**Calculated work function and density of states near the Fermi level across films with (100) faces**

We calculated the work function and density of states near the Fermi level of 14 films with (100) faces. The method was rev-vdW-DF2, and the program was CP2K. The results fill the table below. The atom positions and cell shapes come from an earlier relaxation with PBEsol.

```
crystal         crystal structure                    film  work function (eV)  DOS within 0.2 eV of the Fermi level (states/eV per atom)
Si3Ge2C(100)                I-4m2                   7.2 Å                 4.9                                                      0.234
Ti2BC(100)                 P2_1/m                   8.7 Å                 3.5                                                      0.356
PdSi(100)                    Pnma                  11.1 Å                 5.1                                                      0.373
InAu3BiSb(100)             P2_1/m                  14.8 Å                 4.4                                                      0.401
BaCu2As2(100)              I4/mmm                   4.2 Å                 3.3                                                      0.476
YNi2B2C(100)               I4/mmm                   7.0 Å                 4.4                                                      0.482
AlPt3Si2(100)                   –  8 Å, Al at the surface                 4.5                                                      0.485
ZrPtSi2(100)               Pmn2_1                   6.1 Å                 4.6                                                      0.499
TaNbN2(100)                  Imm2                   5.9 Å                 4.4                                                      0.625
WMoN2(100)                   Imm2                   7.1 Å                 4.7                                                      0.638
LaRhSi3(100)                 I4mm                   4.2 Å                 4.3                                                      0.652
ZrCuSi2(100)               P4/nmm                   3.7 Å                 4.9                                                      0.701
Cu2GeTe3(100)                Imm2                   6.4 Å                 5.0                                                      0.738
Ti2SeS(100)                  Imm2                   8.2 Å                 3.9                                                      0.794
```

The work function ranges from 3.3 eV for BaCu2As2(100) up to 5.1 eV for PdSi(100). Does the density of states near the Fermi level follow the work function here? Not in any clear way. The 6 crystals that contain silicon have a mean work function of 4.7 eV. The others average 4.2 eV.